The workflow computed density of states near the Fermi level and Fermi velocity for 13 crystals that contain molybdenum. It used PBE as the method and Quantum ESPRESSO 7.5 as the program. The results are collected in the following table. The structures used here come from a prior relaxation with PBEsol. The column for mean atomic mass does not come from the calculations. It is derived from the formula of each crystal.

```
crystal  structure  mean atomic mass (u)  DOS within 0.2 eV of the Fermi level (states/eV per atom)  mean Fermi velocity (×10⁵ m/s)
CoRu2Mo      P-6m2                  89.3                                                      1.084                             3.7
ScCrMo2       P2/m                  72.2                                                      1.065                             3.5
Ru2Mo    CdI2 type                  99.4                                                      0.983                             3.9
Ta2Mo    CdI2 type                 152.6                                                      0.946                             4.6
MoAs        I4_1md                  85.4                                                      0.703                             3.4
TaMoC2        Pmm2                  75.2                                                      0.618                             3.7
WMo3          Cmmm                 117.9                                                      0.600                             7.2
MoP         I4_1md                  63.5                                                      0.591                             4.1
Al2Mo    CdI2 type                  50.0                                                      0.564                             4.3
WMo2     CdI2 type                 125.2                                                      0.552                             7.6
W2Mo        I4/mmm                 154.5                                                      0.509                             7.3
MoSiN2        R-3m                  38.0                                                      0.319                             5.7
AlMoN2       P-3m1                  37.7                                                      0.280                             6.5
```

The highest Fermi velocity in the table is that of WMo2, 7.6 ×10⁵ m/s. The lowest is that of MoAs, 3.4 ×10⁵ m/s. As a rule, the density of states near the Fermi level is lower in crystals whose Fermi velocity is higher. The tendency does not hold for every pair. For WMo2, the Fermi velocity is higher than for AlMoN2 (7.6 ×10⁵ m/s and 6.5 ×10⁵ m/s), but the density of states near the Fermi level is higher (0.552 states/eV per atom and 0.280 states/eV per atom). Consider the 3 crystals that contain tungsten. Their Fermi velocity averages 7.4 ×10⁵ m/s. The remaining crystals average 4.3 ×10⁵ m/s.